Computed band gaps of crystals that contain silicon

This record gives calculated band gaps for 7 crystals that contain silicon. The calculations were run in VASP with HSE12. Structural relaxation had been done separately, with HSE06. The mean atomic mass column was taken from the formula, not from the calculations.

```
crystal       structure  mean atomic mass (u)  band gap (eV)
CdSiSb2           I-42d                 96.00            1.1
Cd2Si2Sb3As          C2                 90.15            1.1
CdSiSbAs     I2_12_12_1                 84.29            1.1
Cd2Si2SbAs3          C2                 78.44            1.4
CdSiAs2           I-42d                 72.58            1.8
TiSiO4           P6_3mc                 23.32            6.5
SiO2           P6_3/mmc                 20.03            7.7
```

The mean band gap was 1.2 eV among the 4 crystals that contain antimony and 5.3 eV among the rest. As a rule, where the mean atomic mass was higher, the band gap was smaller.